**Calculated bulk modulus, Young's modulus and mean nearest-neighbour distance for crystals of 5 elements**

MACE calculations with MACE-MPA-0 gave the bulk modulus, Young's modulus and mean nearest-neighbour distance of the 16 crystals of 5 elements set out in the table. Mean atomic masses are worked out from the formulae alone and are not part of the computed results.

```
crystal	bulk modulus (GPa)	Young's modulus (GPa)	mean atomic mass (u)	mean nearest-neighbour distance (Å)
HfTiSiGeO8 (I-4m2)	207	189.8	37.92	1.7574
LuScAlGaO6 (Cm)	121	172.9	41.26	1.9306
Na2Li2Ta3NbO12 (R3)	101	157.2	44.38	1.9921
BaSrZrTiO6 (Pmm2)	126	181.1	46.00	2.1238
Zn2Cd2GeSn3O12 (R3)	114	68.5	48.82	2.0380
Al3GaInAs2P3 (Pm)	82	97.1	50.83	2.4305
HfTi2Nb3CN5 (Cm)	261	310.8	52.92	2.1213
Rb2KTa2NbO9 (P3m1)	99	93.7	53.92	2.1113
Co2Ni4PtIrSi8 (Cm)	174	208.5	60.29	2.3159
Zn6Cd6Te2SeS9 (P31m)	51	51.2	70.39	2.4477
NiPtRu2Si3Ge (Pm)	170	204.8	76.60	2.4050
AlGa3InSbAs4 (Cm)	56	69.3	77.24	2.5217
Ni2PdPtRu2Si3 (Amm2)	203	196.7	78.36	2.3346
La4MnFeRu2Si4 (I-42m)	45	70.7	81.74	2.6217
CoPdPt2Si2Ge2 (I4mm)	164	134.5	94.62	2.4346
PdPtIr2Si2Ge2 (Pm)	174	180.3	110.92	2.4435
```

Bulk modulus and Young's modulus broadly go together here: a higher bulk modulus usually comes with a higher Young's modulus. Zn2Cd2GeSn3O12 goes against this: its bulk modulus is higher than that of Al3GaInAs2P3 (114 GPa against 82 GPa), yet its Young's modulus is lower (68.5 GPa against 97.1 GPa). Of the crystals listed, HfTi2Nb3CN5 has the highest bulk modulus, at 261 GPa, whilst La4MnFeRu2Si4 has the lowest, at 45 GPa. The 3 crystals that contain titanium have a mean bulk modulus of 198 GPa, against 120 GPa for the others.